This table collects calculated electron affinity and band gap for 6 films that contain gallium, obtained with r2SCAN+rVV10 in VASP. Before these calculations, the structures were relaxed with PBEsol.

| crystal | crystal structure | film | electron affinity (eV) | band gap (eV) |
|---|---|---|---|---|
| AlGa4As4P(100) | I-4m2 | 8.0 Å | 4.1 | 1.3 |
| GaInAsP(11-20) | – | 8 Å, As at the surface | 3.8 | 1.7 |
| Al3Ga2AsP4(11-20) | R3m | 3.9 Å | 3.7 | 2.3 |
| Ga2In2SbAsP2(11-20) | – | 8 Å, Sb at the surface | 3.7 | 1.5 |
| GaInSb2(11-20) | P3m1 | 8.9 Å | 3.9 | 1.1 |
| GaInN2(11-20) | P3m1 | 10.1 Å | 4.6 | 1.0 |

The values of band gap span from 2.3 eV for Al3Ga2AsP4(11-20) down to 1.0 eV for GaInN2(11-20). As a tendency, the band gap and the electron affinity move in opposite directions. An exception appears when AlGa4As4P(100) is compared with GaInSb2(11-20). With a band gap of 1.3 eV against 1.1 eV, AlGa4As4P(100) has the larger band gap, while its electron affinity (4.1 eV) is larger than that of GaInSb2(11-20) (3.9 eV).